### Data for films that contain nitrogen: mean nearest-neighbour distance, electron affinity and minimum direct gap

Listed below are 11 films that contain nitrogen with their mean nearest-neighbour distance, electron affinity and minimum direct gap. All values were computed with PBEsol using VASP.

```json
[
  {"crystal": "AlIn5N6(10-10)", "crystal structure": "P31m", "film": "5.2 Å", "mean nearest-neighbour distance (Å)": 2.013, "electron affinity (eV)": 4.74, "minimum direct gap (eV)": 0.32},
  {"crystal": "B3P2N(100)", "crystal structure": "Imm2", "film": "6.0 Å", "mean nearest-neighbour distance (Å)": 1.638, "electron affinity (eV)": 4.73, "minimum direct gap (eV)": 1.16},
  {"crystal": "ScAlIn2N4(110)", "crystal structure": "–", "film": "9 Å, Al at the surface", "mean nearest-neighbour distance (Å)": 2.159, "electron affinity (eV)": 4.17, "minimum direct gap (eV)": 0.83},
  {"crystal": "Sc2GaInN4(110)", "crystal structure": "P4/mmm", "film": "4.5 Å", "mean nearest-neighbour distance (Å)": 2.124, "electron affinity (eV)": 3.80, "minimum direct gap (eV)": 0.36},
  {"crystal": "GaAlN2(11-20)", "crystal structure": "–", "film": "8 Å, Al at the surface", "mean nearest-neighbour distance (Å)": 1.861, "electron affinity (eV)": 3.61, "minimum direct gap (eV)": 2.14},
  {"crystal": "Si2N2O(010)", "crystal structure": "Cmc2_1", "film": "8.3 Å", "mean nearest-neighbour distance (Å)": 1.649, "electron affinity (eV)": 3.59, "minimum direct gap (eV)": 3.09},
  {"crystal": "Mg2Si3GeN6(110)", "crystal structure": "–", "film": "10 Å, Ge at the surface", "mean nearest-neighbour distance (Å)": 1.792, "electron affinity (eV)": 3.37, "minimum direct gap (eV)": 2.49},
  {"crystal": "AlGaB2N4(010)", "crystal structure": "Cm", "film": "7.1 Å", "mean nearest-neighbour distance (Å)": 1.606, "electron affinity (eV)": 3.23, "minimum direct gap (eV)": 2.07},
  {"crystal": "AlB2N3(11-20)", "crystal structure": "P3m1", "film": "8.2 Å", "mean nearest-neighbour distance (Å)": 1.563, "electron affinity (eV)": 3.07, "minimum direct gap (eV)": 2.45},
  {"crystal": "YScInN3(010)", "crystal structure": "Imm2", "film": "7.0 Å", "mean nearest-neighbour distance (Å)": 2.275, "electron affinity (eV)": 2.79, "minimum direct gap (eV)": 1.36},
  {"crystal": "KSeCN(010)", "crystal structure": "Pbcm", "film": "10.0 Å", "mean nearest-neighbour distance (Å)": 1.751, "electron affinity (eV)": 1.93, "minimum direct gap (eV)": 3.70}
]
```

A larger minimum direct gap mostly goes with a smaller electron affinity in these crystals. An exception is Si2N2O(010): its minimum direct gap is larger than that of YScInN3(010) (3.09 eV against 1.36 eV), yet its electron affinity is larger (3.59 eV against 2.79 eV). Within the table, the 4 crystals that contain indium show a mean minimum direct gap of 0.72 eV, compared with 2.44 eV for those that do not.